The following values of formation energy, mean nearest-neighbour distance, band gap and density were calculated for 8 crystals that contain aluminium with PBEsol, using Quantum ESPRESSO.

| crystal | structure | formation energy (eV/atom) | mean nearest-neighbour distance (Å) | band gap (eV) | density (g/cm³) |
|---|---|---|---|---|---|
| Al2Ga3InP6 | Cm | −0.420 | 2.3677 | 1.4 | 3.713 |
| AlAg12SiSb2 | Fmm2 | 0.027 | 2.8459 | 0.0 | 9.470 |
| Hf3Ti3Al2Ni | Amm2 | −0.292 | 2.6566 | 0.0 | 8.345 |
| AlHg2Pd | Pm | −0.225 | 2.6445 | 0.0 | 11.766 |
| AlGa2InP2N2 | P2 | −0.301 | 2.0998 | 0.0 | 4.737 |
| AlSb2AsP2 | I-4m2 | 0.095 | 2.5203 | 0.0 | 4.394 |
| AlHgSbS | R3m | −0.266 | 2.4548 | 0.0 | 5.820 |
| ScVAlAs | Pm | −0.419 | 2.5605 | 0.0 | 5.047 |

Where the mean nearest-neighbour distance is larger, the density is usually higher as well. Al2Ga3InP6 and AlGa2InP2N2 run against this tendency: Al2Ga3InP6 has the larger mean nearest-neighbour distance (2.3677 Å against 2.0998 Å), yet its density is lower (3.713 g/cm³ against 4.737 g/cm³).

Hf3Ti3Al2Ni and AlHg2Pd match closely in mean nearest-neighbour distance (2.6566 Å, 2.6445 Å) but not in density (8.345 g/cm³, 11.766 g/cm³). AlAg12SiSb2 shows the largest mean nearest-neighbour distance, 2.8459 Å, while AlGa2InP2N2 shows the smallest mean nearest-neighbour distance, 2.0998 Å.